## Crystals of space group Fm-3m compared by density and volume per atom

Calculated values of density and volume per atom are tabulated for 12 crystals of space group Fm-3m. The method is PBE and the program VASP 6.6.1.

| crystal | density (g/cm³) | volume per atom (Å³) |
|---|---|---|
| NiGe3 | 7.0 | 16.5 |
| C3N | 3.0 | 6.9 |
| Al6W | 4.8 | 17.2 |
| NaYHf2F6 | 5.7 | 16.9 |
| Cd3Fe | 9.0 | 18.2 |
| Y3V | 5.0 | 26.3 |
| Pd3Pt | 13.8 | 15.5 |
| Mg7O | 1.9 | 20.3 |
| VBe3 | 3.4 | 9.4 |
| SiTe7 | 7.0 | 27.4 |
| Zn3H | 6.1 | 13.5 |
| SbS3 | 4.8 | 18.8 |

Across this table, the density gives no clear guide to the volume per atom. Density is the mean atomic mass divided by the volume per atom. With mass in u and volume in Å³, multiplying by 1.6605 gives g/cm³. The extremes of density are Pd3Pt with 13.8 g/cm³ and Mg7O with 1.9 g/cm³.